For 11 crystals that contain copper, the table gives the density and mean nearest-neighbour distance as calculated with r2SCAN in VASP.

```
crystal            density (g/cm³)  mean nearest-neighbour distance (Å)
CuIr2S4 (spinel)             7.965                                2.324
Al8CuRuMo2 (Pmm2)            4.472                                2.566
CeCuGeH (P-3m1)              7.444                                2.109
GaCd4CuO6 (P2/m)             7.694                                2.123
BaLaCuBO5 (P4bm)             6.125                                1.859
AlCu4 (I4/m)                 7.812                                2.556
Cu2HgSnSeS3 (Cm)             5.825                                2.369
CuAsTe (Pnma)                5.953                                2.411
Co4CuPt3O8 (R-3m)           10.360                                1.916
Al8Cu2PtRu (C222)            5.859                                2.535
Hf2AlCu (P3m1)              10.147                                2.737
```

No crystal in the table exceeds the mean nearest-neighbour distance of Hf2AlCu (2.737 Å), and none falls below that of BaLaCuBO5 (1.859 Å). No clear relation between mean nearest-neighbour distance and density emerges from the table. Nearly equal in mean nearest-neighbour distance (2.566 Å and 2.556 Å), Al8CuRuMo2 and AlCu4 differ clearly in density (4.472 g/cm³ and 7.812 g/cm³).